For this screening we calculated the distance to the site's neighbours and change in volume per atom of 8 point defects in crystals that contain zinc using PET-OMat-S as implemented in UPET 0.3.1, and the results are collected in the table.

| crystal | crystal structure | defect | mean distance to neighbours (Å) | change in volume (%) |
|---|---|---|---|---|
| ZnCuS2 | P3m1 | 5.56% P, +2% biaxial strain in the (0001) plane | 2.33 | −0.3 |
| ZnCd5Se5S | Pm | 20% Al | 2.50 | −1.7 |
| Zn2Cd3Te5 | Imm2 | 20% Cl | 2.73 | −0.1 |
| Mg3Zn5S8 | Pm | Al-doped, cell of 32 atoms | 2.32 | −0.1 |
| Mg2ZnS3 | P-3m1 | Au-doped, cell of 24 atoms | 2.66 | 2.5 |
| ZnGeO3 | R-3 | 25% B | 2.11 | −1.6 |
| Zn3Cd2O5 | R3m | Mg-doped, cell of 30 atoms | 2.02 | 0.0 |
| ZnSe | P6_3mc | Al-doped, cell of 36 atoms | 2.45 | 0.6 |

Across this set, knowing the distance to the site's neighbours of a crystal says little about its change in volume per atom. Among these crystals, Zn2Cd3Te5 with 20% Cl has the largest distance to the site's neighbours, at 2.73 Å, while Mg-doped Zn3Cd2O5 has the smallest distance to the site's neighbours, at 2.02 Å.